**Calculated shear modulus and density of crystals of three elements**

The table below lists the shear modulus and density of 13 crystals of three elements, all calculated with PBE+D3(BJ) in the unnamed code.

\begin{tabular}{lrr}
\hline
crystal & shear modulus (GPa) & density (g/cm³) \\
\hline
MgH2O2 (P-3m1) & 42 & 2.431 \\
Ca2BrCl3 (P3m1) & 9 & 2.579 \\
Ti2CS2 (I4/mmm) & 44 & 3.438 \\
MgSnO2 (Pm) & 20 & 4.284 \\
Zr2SeS3 (Cm) & 27 & 4.395 \\
BiSbS3 (P2\_1/m) & 21 & 5.720 \\
TaBiS4 (Cm) & 18 & 6.437 \\
Hf3SeS5 (P31m) & 28 & 6.452 \\
ScBiTe3 (R3m) & 23 & 6.837 \\
NbMoSe4 (Pmma) & 34 & 6.892 \\
TaMoSe4 (P-6m2) & 35 & 8.072 \\
WSeS (P-6m2) & 47 & 8.780 \\
Au2BrF (I4\_1md) & 5 & 9.233 \\
\hline
\end{tabular}

The density is highest for Au2BrF, at 9.233 g/cm³, and lowest for MgH2O2, at 2.431 g/cm³. If you compare the density with the shear modulus, you will not find a consistent pattern in this table.